A survey of change in volume per atom and distance to the site's neighbours in point defects in crystals that contain tellurium

The following table gathers calculated values of the change in volume per atom and distance to the site's neighbours for 9 point defects in crystals that contain tellurium. All of them come from vdW-DF-C09 calculations carried out in SIESTA 5.4.2.

| crystal | crystal structure | defect | change in volume (%) | mean distance to neighbours (Å) |
|---|---|---|---|---|
| NbWTeSe3 | Pm | 8.33% P | −0.443 | 2.447 |
| Sn2TeSeS2 | P3m1 | Al-doped, cell of 24 atoms | −2.522 | 2.563 |
| Mo2TeSe2S | P3m1 | 12.5% Br | 0.545 | 2.663 |
| W2TeSe2S | P3m1 | 25% Br | 0.878 | 2.725 |
| Mo2TeSeS2 | P3m1 | I-doped, cell of 24 atoms | −0.245 | 2.791 |
| W4Te3Se2S3 | Pm | 12.5% Sb | 2.800 | 2.879 |
| InTe | I4/mcm | Sb-doped, cell of 32 atoms | −0.077 | 2.997 |
| SbTe | P-3m1 | 4.17% As | −0.609 | 3.018 |
| Tl2CdGeTe4 | I-42m | 12.5% Pb | −1.508 | 3.503 |

The change in volume per atom is largest for W4Te3Se2S3 with 12.5% Sb (2.800 %) and smallest for Al-doped Sn2TeSeS2 (−2.522 %). No clear connection between the change in volume per atom and the distance to the site's neighbours emerges from these data.